**Tabulated minimum direct gaps for crystals of four elements**

The minimum direct gaps of 8 crystals of four elements were calculated with LDA by means of FLEUR. The values are reported in the table below. Prior to these calculations, the structures had been relaxed with r2SCAN. No calculation enters the mean atomic mass, which is fixed by the formula of each crystal.

```
crystal     structure  minimum direct gap (eV)  mean atomic mass (u)
Ga3BP2N2        P-4m2                    0.256                    39
Ga2CuPS2        I-4m2                    0.341                    50
Bi3SbTe5Se         Cm                    0.419                   147
Al2BAsP2        I-4m2                    0.760                    34
Zn3TeSeS         Imm2                    0.873                    72
BaSrTi2O6       Fm-3m                    1.744                    42
BaZrAl2O6      P4/mmm                    2.084                    38
Sr2MgTeO6       Fm-3m                    2.550                    42
```

The minimum direct gap and the mean atomic mass do not appear to be related in any clear way for the crystals listed here. Among the crystals listed, Sr2MgTeO6 has the largest minimum direct gap, at 2.550 eV, whereas the smallest minimum direct gap, 0.256 eV, belongs to Ga3BP2N2. The 3 crystals that contain oxygen have a mean minimum direct gap of 2.126 eV, while the mean for the remaining crystals is 0.530 eV.